The values of Fermi velocity and density of states near the Fermi level shown here for 11 crystals that contain iridium were obtained from calculations with LDA, run in GPAW 26.7.0. All crystals were first relaxed with r2SCAN, and the calculations were then performed on the relaxed structures. The mean atomic mass in the table comes from the formula of each crystal rather than from the calculations.

| crystal | mean Fermi velocity (×10⁵ m/s) | DOS within 0.2 eV of the Fermi level (states/eV per atom) | mean atomic mass (u) |
|---|---|---|---|
| TaIr3 (Cu3Au type) | 5.9 | 0.4 | 189 |
| PtIrW2 (Pmm2) | 5.4 | 0.5 | 189 |
| IrW (Pmma) | 5.7 | 0.6 | 188 |
| Ta2NbIr (Heusler) | 3.6 | 0.5 | 162 |
| NiPtIr2 (Pmmm) | 3.0 | 1.3 | 160 |
| AgIr (Cmmm) | 3.7 | 1.1 | 150 |
| BaNiIr2 (R3m) | 1.1 | 1.0 | 145 |
| CuIrWMo (Pmm2) | 4.1 | 0.7 | 134 |
| CuIr (Cmmm) | 3.8 | 1.1 | 128 |
| IrPbAsP (P3m1) | 6.6 | 0.4 | 126 |
| Al2CuIr (P4mm) | 4.2 | 0.4 | 77 |

Crystals with a higher density of states near the Fermi level tend to have a lower Fermi velocity, though not in every case. The tendency does not hold for CuIrWMo and Ta2NbIr. Although the density of states near the Fermi level of CuIrWMo is higher (0.7 states/eV per atom compared with 0.5 states/eV per atom), its Fermi velocity of 4.1 ×10⁵ m/s is higher than the 3.6 ×10⁵ m/s of Ta2NbIr.